Computed data for crystals of space group Pnma that contain oxygen: band gap on the k-point mesh and net spin moment per atom

We calculated the band gap on the k-point mesh and net spin moment per atom of 6 crystals of space group Pnma that contain oxygen with r2SCAN in VASP. The table collects the results. Before the calculations, each structure was relaxed with PBE+U. Gaps under 0.1 eV are given as zero.

```
crystal   gap on the k-point mesh (eV)  net moment per atom (μB)
RbCrPbO4                          0.19                       0.1
SrCoGeO4                          1.82                       0.0
BaYCrO4                           1.55                       0.0
CrCdO3                            0.36                       0.4
CoSbO3                            0.00                       0.0
FeCuPO4                           0.95                       0.6
```

No clear relation between net spin moment per atom and band gap on the k-point mesh appears in these data.